Point defects in crystals that contain yttrium: maximum shift of a host atom, density of states near the Fermi level and defect formation energy

The values of maximum shift of a host atom, density of states near the Fermi level and defect formation energy in the table come from r2SCAN calculations in VASP on 7 point defects in crystals that contain yttrium.

```
crystal  crystal structure                             defect  max. shift of a host atom (Å)  DOS within 0.4 eV of the Fermi level (states/eV per atom)  defect formation energy (eV)
YSc5N6               P-3m1  Li interstitial, cell of 37 atoms                            0.2                                                      0.071                          2.32
YSe              rock salt   H interstitial, cell of 33 atoms                            0.2                                                      0.483                         −0.11
YAl3              P6_3/mmc        Y vacancy, cell of 23 atoms                            0.3                                                      0.393                          1.67
YTiGe               P4/nmm   Y interstitial, cell of 25 atoms                            0.3                                                      0.812                          4.09
YRu2Si2             I4/mmm  Ru interstitial, cell of 26 atoms                            0.6                                                      0.465                          2.90
Y5Ge3             P6_3/mcm   Y interstitial, cell of 33 atoms                            1.0                                                      0.678                          5.17
YHg              CsCl type  Hg interstitial, cell of 33 atoms                            1.3                                                      0.708                          3.77
```

Where the defect formation energy is higher, the maximum shift of a host atom is usually larger too. One exception involves the Y interstitial in YTiGe and the Ru interstitial in YRu2Si2. The defect formation energy of the Y interstitial in YTiGe is higher (4.09 eV against 2.90 eV), but its maximum shift of a host atom is smaller (0.3 Å against 0.6 Å). The table places the Y interstitial in Y5Ge3 at the top in defect formation energy, with 5.17 eV, and the H interstitial in YSe at the bottom, with −0.11 eV.